# Density, formation energy and mean nearest-neighbour distance of crystals of two elements

Calculated density, formation energy and mean nearest-neighbour distance are tabulated for 10 crystals of two elements. Calculations were done with MACE-MPA-0 in MACE. The mean atomic mass is not a calculated result. It follows from the formula.

| crystal | structure | density (g/cm³) | mean atomic mass (u) | formation energy (eV/atom) | mean nearest-neighbour distance (Å) |
|---|---|---|---|---|---|
| HfCd3 | I4/mmm | 10.1 | 128.93 | 0.0575 | 3.06 |
| Pd2Pt3 | R-3m | 17.1 | 159.62 | -0.0318 | 2.79 |
| Al5Pt | P4/mmm | 5.7 | 55.00 | -0.3173 | 2.77 |
| FePd3 | I4/mmm | 10.6 | 93.78 | -0.1016 | 2.75 |
| Fe2Pt | R32 | 12.5 | 102.26 | -0.0807 | 2.65 |
| GeSn | Imm2 | 5.5 | 95.67 | 0.0579 | 2.62 |
| GdNi5 | P6/mmm | 9.1 | 75.12 | -0.3141 | 2.50 |
| Ni3Pt | P2/m | 12.3 | 92.79 | 0.0629 | 2.50 |
| Mn5Co3 | Im-3m | 7.9 | 56.44 | -0.0229 | 2.48 |
| CuCl | wurtzite | 4.1 | 49.50 | -0.4772 | 2.34 |

A tendency is seen: as the density rises, the mean atomic mass mostly rises with it. The trend is not followed by GdNi5 and GeSn. The density of GdNi5 is higher (9.1 g/cm³, against 5.5 g/cm³ for GeSn), while the mean atomic mass of GdNi5, at 75.12 u, is lower than the 95.67 u of GeSn. The density of GeSn is below that of GdNi5 in spite of heavier atoms. This follows from the larger volume per atom of GeSn, 29.1 Å³ against 13.8 Å³, since density equals mean atomic mass divided by volume per atom. One more exception concerns Ni3Pt and HfCd3. The density is higher for Ni3Pt (12.3 g/cm³) than for HfCd3 (10.1 g/cm³), while the mean atomic mass of Ni3Pt (92.79 u) is lower than that of HfCd3 (128.93 u). Volume per atom: 21.2 Å³ for HfCd3, 12.5 Å³ for Ni3Pt. This accounts for the lower density of HfCd3, even though its atoms are heavier, because density is mean atomic mass divided by volume per atom.